Ionisation energy, electron affinity and minimum direct gap of films with (11-20) faces

Entries: 11 films with (11-20) faces. For each, ionisation energy, electron affinity and minimum direct gap as calculated with r2SCAN+rVV10 (unnamed code).

| crystal | crystal structure | film | ionisation energy (eV) | electron affinity (eV) | minimum direct gap (eV) |
|---|---|---|---|---|---|
| NaBiO3(11-20) | R-3 | 8.4 Å | 7.233 | 5.9 | 1.342 |
| Pb5Te3Se2(11-20) | R-3m | 8.9 Å | 4.898 | 3.7 | 1.267 |
| ZrGe2O6(11-20) | P-31m | 9.8 Å | 7.878 | 3.7 | 4.208 |
| MgCdS2(11-20) | P3m1 | 8.1 Å | 6.610 | 3.6 | 2.976 |
| Si3Ge(11-20) | R3m | 11.6 Å, H-capped | 4.695 | 3.6 | 1.117 |
| MgZnO2(11-20) | R3m | 6.5 Å | 5.659 | 3.3 | 2.348 |
| ZnS(11-20) | wurtzite | 7.7 Å | 6.475 | 3.2 | 3.239 |
| NaCoO2(11-20) | R-3m | 8.7 Å | 3.695 | 3.2 | 0.535 |
| Si5Ge(11-20) | P3m1 | 3.9 Å, H-capped | 5.198 | 2.8 | 2.366 |
| SrCaCu2P2(11-20) | P-3m1 | 8.0 Å | 3.493 | 2.6 | 0.905 |
| LiNbO3(11-20) | R3c | 5.1 Å | 6.608 | 2.6 | 4.044 |

Crystals with a larger minimum direct gap mostly have a higher ionisation energy as well. ZnS(11-20) and NaBiO3(11-20) go against the trend. Minimum direct gap: 3.239 eV and 1.342 eV. Ionisation energy: 6.475 eV and 7.233 eV, so the ionisation energy of ZnS(11-20) is lower. Of all entries, ZrGe2O6(11-20) has the largest minimum direct gap and NaCoO2(11-20) the smallest (4.208 eV and 0.535 eV).